**The mean nearest-neighbour distance and density of crystals of two elements**

The mean nearest-neighbour distance and density of 10 crystals of two elements are listed below. They were computed with GPAW, using revPBE. The mean atomic mass follows directly from the formula. No calculation is needed for it.

| crystal | mean atomic mass (u) | mean nearest-neighbour distance (Å) | density (g/cm³) |
|---|---|---|---|
| NbN (rock salt) | 53.46 | 2.21 | 8.198 |
| CoGe (P2_13) | 65.78 | 2.39 | 8.623 |
| HfO2 (I4_1/amd) | 70.16 | 2.09 | 7.988 |
| CdS (zinc blende) | 72.23 | 2.59 | 4.505 |
| InNi2 (P6_3/mmc) | 77.40 | 2.55 | 8.947 |
| Al2Pt (antifluorite) | 83.01 | 2.59 | 7.742 |
| AlPt (WC type) | 111.03 | 2.64 | 11.891 |
| PtGe (zinc blende) | 133.86 | 2.45 | 9.809 |
| RuRe (WC type) | 143.64 | 2.71 | 16.543 |
| InPt3 (Cu3Au type) | 175.01 | 2.88 | 17.293 |

The mean nearest-neighbour distance ranges from 2.09 Å for HfO2 to 2.88 Å for InPt3. The table shows a link between the two properties. A larger mean nearest-neighbour distance mostly comes with a higher mean atomic mass. The tendency fails for CdS and PtGe. Of the two, CdS has the larger mean nearest-neighbour distance, with 2.59 Å against 2.45 Å. But the mean atomic mass of CdS is lower: 72.23 u against 133.86 u. With revPBE, volumes tend to be slightly larger than measured, and densities slightly lower.